The work function and density of states near the Fermi level shown here for 13 films with (010) faces are calculated values. VASP was used, with r2SCAN as the method. All structures had been relaxed beforehand, with PBEsol.

```
crystal        crystal structure                    film  work function (eV)  DOS within 0.2 eV of the Fermi level (states/eV per atom)
MgCu2O3(010)                Pmmn                   4.7 Å               5.788                                                      0.937
CuSe2(010)                  Pnnm                   9.2 Å               5.245                                                      0.472
WP2(010)                  Cmc2_1                  22.3 Å               4.979                                                      0.249
Ni2Ge(010)                  Pnma                   5.7 Å               4.828                                                      0.632
Al3Cu2Ir(010)               Cmmm                   6.3 Å               4.775                                                      0.323
PdPtGe2(010)              Pmc2_1                  18.5 Å               4.747                                                      0.418
WMo2(010)                      –  9 Å, Mo at the surface               4.738                                                      0.827
Al4Cu5Ir(010)               C2/m                   6.0 Å               4.722                                                      0.399
VNi2(010)                   Immm                   8.8 Å               4.531                                                      1.177
TiAl2(010)                  Cmmm                  12.1 Å               4.354                                                      0.436
Mg2Bi(010)                  Amm2                   7.1 Å               3.894                                                      0.420
TiTaSi2(010)               P-6m2                   5.8 Å               3.421                                                      0.698
TaNb2CN2(010)               Imm2                   6.6 Å               3.079                                                      0.538
```

Among the listed crystals, the density of states near the Fermi level is highest for VNi2(010), at 1.177 states/eV per atom, and lowest for WP2(010), at 0.249 states/eV per atom. When the work function and the density of states near the Fermi level are compared across the table, no consistent relation is found. A nearly equal work function (4.738 eV and 4.722 eV) does not imply a similar density of states near the Fermi level, as is seen for WMo2(010) and Al4Cu5Ir(010), with 0.827 states/eV per atom and 0.399 states/eV per atom.